## Computed band gap, layer spacing and energy above the bulk of sheets that contain bromine

Calculations with PBE+D3(BJ), run in VASP, gave the band gap, layer spacing and energy above the bulk of 13 sheets that contain bromine, which are listed in the table.

| crystal | form | band gap (eV) | layer spacing (Å) | energy above the bulk (J/m²) |
|---|---|---|---|---|
| VAsBr | 3 layers | 0.00 | 6.1150 | 0.7 |
| Zr2BrN2Cl | 3 layers | 1.18 | 9.4604 | 0.3 |
| NaBiAsBr | 2 layers | 0.00 | 7.6187 | 1.4 |
| AuBr | 2 layers | 1.68 | 6.2392 | 0.3 |
| ZnSnBr6 | 3 layers | 1.89 | 6.2736 | 0.2 |
| Cd2AsBr | 4 layers | 0.00 | 7.1329 | 0.3 |
| MgBr2 | 2 layers | 4.69 | 6.2956 | 0.2 |
| BiBr3 | 2 layers | 2.83 | 6.4497 | 0.2 |
| NiBr2 | 2 layers | 0.68 | 6.0986 | 0.3 |
| ZrAsBr | 2 layers | 0.98 | 6.2446 | 0.4 |
| WPBr | 3 layers | 0.00 | 6.1817 | 1.2 |
| Zn2PBr | 4 layers | 0.00 | 6.8096 | 0.3 |
| V2BrClO2 | 2 layers | 0.00 | 8.1178 | 0.3 |

The values did not reveal any clear link between the layer spacing and the energy above the bulk.